Calculated values of band gap, density and minimum optical phonon frequency are reported here for 6 crystals that contain silicon. All calculations used PBE as implemented in Quantum ESPRESSO.

```
crystal            band gap (eV)  density (g/cm³)  min. optical phonon at Γ (cm⁻¹)
PdSiGe (P4/nmm)            0.000             6.85                          -151.10
HfMo2Si2 (I4/mmm)          0.000             8.61                          -129.39
SiH2S (P4/mmm)             0.000             2.06                          -113.35
SiO2 (R32)                 5.588             2.04                            58.82
ZrSiC2 (R3m)               1.016             4.43                           136.46
Si3N4 (P6_3/m)             4.249             3.13                           176.41
```

The data show a tendency for minimum optical phonon frequency to increase with band gap: entries with a larger band gap mostly have a higher minimum optical phonon frequency. Compared with ZrSiC2, SiO2 has a larger band gap (5.588 eV against 1.016 eV) but a lower minimum optical phonon frequency (58.82 cm⁻¹ against 136.46 cm⁻¹), contrary to the tendency.

PBE usually underestimates band gaps relative to measurement. Phonon frequencies below zero in this table are imaginary frequencies. They show that the structure is unstable in this form.